A comparison of energy above the bulk, layer spacing and mean nearest-neighbour distance across sheets that contain antimony

This table summarizes calculated values of energy above the bulk, layer spacing and mean nearest-neighbour distance for 12 sheets that contain antimony. Each value comes from PET-OMAD-S+D3(BJ), as implemented in UPET.

| crystal | form | energy above the bulk (J/m²) | layer spacing (Å) | mean nearest-neighbour distance (Å) |
|---|---|---|---|---|
| YBi2SbS6 | 2 layers | 0.53 | 8.874 | 2.651 |
| Sb2S3 | 2 layers | 0.59 | 8.884 | 2.680 |
| Sb4SeS5 | 2 layers | 0.60 | 8.949 | 2.683 |
| Sb4Te3S3 | 2 layers | 0.69 | 9.507 | 2.737 |
| BiSbTeSe2 | 2 layers | 0.70 | 9.360 | 2.851 |
| Sb2TeSeS | 2 layers | 0.71 | 9.277 | 2.791 |
| BiSb3Te2Se4 | 2 layers | 0.72 | 9.363 | 2.828 |
| Bi3SbTe6 | 2 layers | 0.74 | 9.877 | 3.025 |
| Sb2TeSe2 | 3 layers | 0.74 | 9.397 | 2.878 |
| SbAsTe2Se | 3 layers | 0.77 | 9.393 | 2.852 |
| Sb2Te3 | 3 layers | 0.82 | 9.739 | 2.996 |
| ScSbTeSe2 | 3 layers | 1.01 | 9.439 | 2.760 |

In most cases, a crystal with a larger layer spacing than another also has a higher energy above the bulk. Among the departures from this tendency is Sb4Te3S3. Its layer spacing of 9.507 Å exceeds the 9.363 Å of BiSb3Te2Se4, whereas its energy above the bulk (0.69 J/m²) is lower than the 0.72 J/m² found for BiSb3Te2Se4.